Table of minimum direct gaps for crystals that contain caesium

This table contains calculated minimum direct gaps for 7 crystals that contain caesium. Method: PW91. Code: SIESTA. Structures: relaxed with PBE prior to these calculations. The mean atomic mass is not a calculated result. It follows from the chemical formula.

```
crystal	minimum direct gap (eV)	mean atomic mass (u)
Cs2TlBiBr6 (Fm-3m)	1.74	116
CsClO3 (Pmn2_1)	5.27	43
Cs2TlBiF6 (Fm-3m)	3.14	79
Cs2TlBiI6 (Fm-3m)	1.38	144
CsLuTeSe (Pmm2)	1.56	129
Cs2TlBiCl6 (Fm-3m)	2.19	89
CsKTe3 (Cmc2_1)	0.48	111
```

Extremes of minimum direct gap: maximum 5.27 eV (CsClO3), minimum 0.48 eV (CsKTe3). A larger minimum direct gap mostly goes with a lower mean atomic mass in these crystals. A deviation: CsLuTeSe has minimum direct gap 1.56 eV and mean atomic mass 129 u, while CsKTe3 has minimum direct gap 0.48 eV and mean atomic mass 111 u. Although the minimum direct gap of CsLuTeSe is larger, its mean atomic mass is higher. Values of minimum direct gap along a group: Cs2TlBiF6 3.14 eV, Cs2TlBiCl6 2.19 eV, Cs2TlBiBr6 1.74 eV, Cs2TlBiI6 1.38 eV. Each step down the group reduces the minimum direct gap.